The table below lists the mean nearest-neighbour distance, minimum direct gap and ionisation energy of 12 films with (11-20) faces that contain tellurium, all calculated with PBEsol in GPAW 26.7.0.

```
crystal            crystal structure    film  mean nearest-neighbour distance (Å)  minimum direct gap (eV)  ionisation energy (eV)
CdTe(11-20)                 wurtzite  13.8 Å                                 2.77                     1.39                    5.32
HgCdTe2(11-20)                  P3m1   9.2 Å                                 2.76                     1.20                    5.22
MgCdTe2(11-20)                  P3m1   9.2 Å                                 2.75                     2.07                    5.67
GeSn2Te2Se(11-20)               P3m1   4.3 Å                                 2.75                     0.85                    4.67
InAuTe2(11-20)                  P3m1   6.8 Å                                 2.74                     0.66                    5.09
Hg3Te2Se(11-20)                 P3m1   9.0 Å                                 2.69                     0.61                    5.03
Cd2TeSe(11-20)                   R3m   4.5 Å                                 2.61                     1.92                    5.53
AlAuTe2(11-20)                   R3m   8.9 Å                                 2.60                     1.41                    5.31
LiGaTe2(11-20)                   R3m   6.5 Å                                 2.56                     1.04                    5.41
MgCdTeS(11-20)                   R3m   8.6 Å                                 2.51                     1.82                    5.80
GaCuTeS(11-20)                   R3m   7.9 Å                                 2.33                     1.08                    4.85
Zn2TeS(11-20)                   P3m1   4.0 Å                                 2.32                     2.93                    5.89
```

There is a general tendency for the minimum direct gap to be larger in crystals whose ionisation energy is higher. InAuTe2(11-20) and GaCuTeS(11-20) go against this: InAuTe2(11-20) has the higher ionisation energy of the two (5.09 eV against 4.85 eV), yet its minimum direct gap is smaller (0.66 eV against 1.08 eV).